For 10 crystals that contain selenium I calculated the mean nearest-neighbour distance, density and minimum optical phonon frequency with LDA in CP2K 2026.2. The results are in the table that follows.

```
crystal           mean nearest-neighbour distance (Å)  density (g/cm³)  min. optical phonon at Γ (cm⁻¹)
BiSbSe3 (R3m)                                    2.85            7.140                             51.7
TeSe (P3_221)                                    2.69            6.256                             44.1
Sn2TeSeS2 (P3m1)                                 2.68            5.750                             26.5
GaIn3Se4 (I-42m)                                 2.65            6.114                            -37.8
GaTlTeSe (R3m)                                   2.64            6.888                             35.2
Cd4TeSe3 (P3m1)                                  2.64            5.824                             24.4
Hg4Se3S (Cm)                                     2.58            8.154                             19.1
Mo2TeSe3 (P3m1)                                  2.55            7.381                             27.0
Hg3SeS2 (I-4m2)                                  2.55            7.969                             21.1
VSe2 (CdI2 type)                                 2.44            6.254                            153.6
```

Of all entries, VSe2 shows the highest minimum optical phonon frequency (153.6 cm⁻¹), while GaIn3Se4 shows the lowest minimum optical phonon frequency (-37.8 cm⁻¹). There is no consistent pattern linking minimum optical phonon frequency to mean nearest-neighbour distance among these entries.

Volumes from LDA are usually a little smaller than measured, so the densities here are likely slightly high. In the phonon table below, I list imaginary frequencies as negative numbers. Any negative entry means the structure is not stable in this form.